## Computed density of states near the Fermi level and lattice parameter a of crystals of space group P-3m1

Using the unnamed code at the LDA level, we obtain the density of states near the Fermi level and lattice parameter a of 7 crystals of space group P-3m1, listed in the table.

| crystal | DOS within 0.2 eV of the Fermi level (states/eV per atom) | a (Å) |
|---|---|---|
| Ta2W | 0.93 | 4.52 |
| Ru2W | 0.91 | 4.30 |
| Nb2W | 0.83 | 4.53 |
| WMo2 | 0.56 | 4.41 |
| AlNi2 | 0.53 | 3.93 |
| TiMo3C2N2 | 0.30 | 2.85 |
| InBN2 | 0.26 | 3.56 |

Ta2W has the highest density of states near the Fermi level in the table (0.93 states/eV per atom), and InBN2 has the lowest density of states near the Fermi level (0.26 states/eV per atom). Crystals with a larger lattice parameter a mostly have a higher density of states near the Fermi level as well. A comparison of Nb2W and Ta2W runs against this tendency. Nb2W has the larger lattice parameter a of the two (4.53 Å against 4.52 Å), while its density of states near the Fermi level (0.83 states/eV per atom) is lower than that of Ta2W (0.93 states/eV per atom). The 4 crystals that contain tungsten have a mean density of states near the Fermi level of 0.81 states/eV per atom, and the others have one of 0.36 states/eV per atom.